**Results for sheets that contain selenium: effective hole mass and band gap**

Each row below is one of 14 sheets that contain selenium, with its effective hole mass and band gap as calculated by VASP using LDA.

```
crystal              form  hole mass (mₑ)  band gap (eV)
HfSeS            3 layers            0.19          0.380
MnSnP2Se5S   single layer            0.80          0.423
MnSnP2Se6    single layer            0.75          0.429
SnSe2            4 layers            0.94          0.430
Zr3TeSeS4    single layer            0.21          0.449
MnSnP2Se4S2  single layer            0.68          0.454
Pt2Sn2Se5S3  single layer            0.37          0.666
Pt2Sn2Se7S   single layer            0.38          0.702
PtSnSe4      single layer            0.39          0.733
Sb4Se3S3     single layer            0.53          0.983
MoSe2            2 layers            1.52          1.089
WMoSeS3          2 layers            1.18          1.102
Ga4TeSe2S    single layer            0.22          1.506
WSeS         single layer            0.47          1.819
```

We see no clear connection between effective hole mass and band gap across these crystals.